The outward shift of the neighbours and maximum shift of a host atom given here for 14 point defects in crystals that contain rhenium were obtained by calculation, using MACE-MPA-0 as implemented in MACE 0.3.16.

<table>
<tr><th>crystal</th><th>crystal structure</th><th>defect</th><th>mean outward shift of neighbours (Å)</th><th>max. shift of a host atom (Å)</th></tr>
<tr><td>Re2MoO9</td><td>Cmmm</td><td>Re vacancy, cell of 23 atoms</td><td>-0.183</td><td>0.70</td></tr>
<tr><td>ReMoTe2S2</td><td>Imm2</td><td>S-on-Re antisite, cell of 24 atoms</td><td>-0.040</td><td>0.24</td></tr>
<tr><td>ReTeS</td><td>F-43m</td><td>Re-on-S antisite, cell of 24 atoms</td><td>-0.017</td><td>0.04</td></tr>
<tr><td>Re2C</td><td>P6_3/mmc</td><td>C vacancy, cell of 23 atoms</td><td>-0.006</td><td>0.02</td></tr>
<tr><td>Re3WB8</td><td>Imm2</td><td>Re vacancy (site 1 of 2), cell of 23 atoms</td><td>0.000</td><td>0.03</td></tr>
<tr><td>ReW2MoS8</td><td>–</td><td>S-on-W antisite, sheet, cell of 36 atoms</td><td>0.031</td><td>0.33</td></tr>
<tr><td>ReTcO6</td><td>P4/mmm</td><td>Tc vacancy, cell of 31 atoms</td><td>0.053</td><td>0.12</td></tr>
<tr><td>Sr2MgReO6</td><td>Fm-3m</td><td>Mg vacancy, cell of 39 atoms</td><td>0.072</td><td>0.11</td></tr>
<tr><td>Re3MoO12</td><td>Im-3m</td><td>O vacancy (next to 2 Re), cell of 31 atoms</td><td>0.085</td><td>0.29</td></tr>
<tr><td>ScTaZnRe</td><td>F-43m</td><td>Sc-on-Re antisite, cell of 32 atoms</td><td>0.105</td><td>0.13</td></tr>
<tr><td>VReB4</td><td>P-6m2</td><td>B vacancy (site 1 of 2), cell of 23 atoms</td><td>0.110</td><td>0.12</td></tr>
<tr><td>Ba2MgReO6</td><td>Fm-3m</td><td>O vacancy, cell of 29 atoms</td><td>0.120</td><td>0.17</td></tr>
<tr><td>ReMoO6</td><td>P4mm</td><td>O vacancy (next to 1 Mo and 1 Re), cell of 31 atoms</td><td>0.131</td><td>0.36</td></tr>
<tr><td>ReW2O9</td><td>Cmmm</td><td>O vacancy (site 2 of 4), cell of 23 atoms</td><td>0.149</td><td>0.33</td></tr>
</table>

Knowing the maximum shift of a host atom of a crystal in this set does not tell you much about its outward shift of the neighbours. The largest maximum shift of a host atom in the table belongs to the Re vacancy in Re2MoO9, at 0.70 Å. The smallest belongs to the C vacancy in Re2C, at 0.02 Å.